### Maximum zone-centre phonon frequency without LO shift, minimum optical phonon frequency, lattice parameter a and elastic constant C11 of crystals of space group P-4m2

Each row is one of 7 crystals of space group P-4m2, with its maximum zone-centre phonon frequency without LO shift, minimum optical phonon frequency, lattice parameter a and elastic constant C11 as calculated with Stillinger-Weber in LAMMPS.

<table>
<tr><th>crystal</th><th>max. phonon at Γ, no LO shift (cm⁻¹)</th><th>min. optical phonon at Γ (cm⁻¹)</th><th>a (Å)</th><th>C11 (GPa)</th></tr>
<tr><td>Zn2SeS</td><td>441</td><td>139</td><td>3.9178</td><td>121.82</td></tr>
<tr><td>Zn2TeSe</td><td>314</td><td>108</td><td>4.1528</td><td>126.25</td></tr>
<tr><td>ZnCdSe2</td><td>315</td><td>105</td><td>4.1484</td><td>110.42</td></tr>
<tr><td>Cd2TeSe</td><td>242</td><td>89</td><td>4.4180</td><td>80.79</td></tr>
<tr><td>ZnCd2HgSe4</td><td>307</td><td>54</td><td>4.2126</td><td>98.62</td></tr>
<tr><td>Zn3HgSe4</td><td>329</td><td>52</td><td>4.0694</td><td>100.97</td></tr>
<tr><td>ZnCd2HgTe4</td><td>258</td><td>42</td><td>4.5047</td><td>74.54</td></tr>
</table>

Of all the crystals here, ZnCd2HgTe4 gives the largest lattice parameter a, 4.5047 Å, and Zn2SeS the smallest lattice parameter a, 3.9178 Å. There's a trend here: go to a higher maximum zone-centre phonon frequency without LO shift and the lattice parameter a tends to be smaller. One exception is ZnCd2HgTe4 against Cd2TeSe: ZnCd2HgTe4 has the higher maximum zone-centre phonon frequency without LO shift (258 cm⁻¹ against 242 cm⁻¹), yet its lattice parameter a is larger, 4.5047 Å against 4.4180 Å. Averaging the lattice parameter a over the 4 crystals that contain cadmium gives 4.3209 Å. Over the others it gives 4.0467 Å.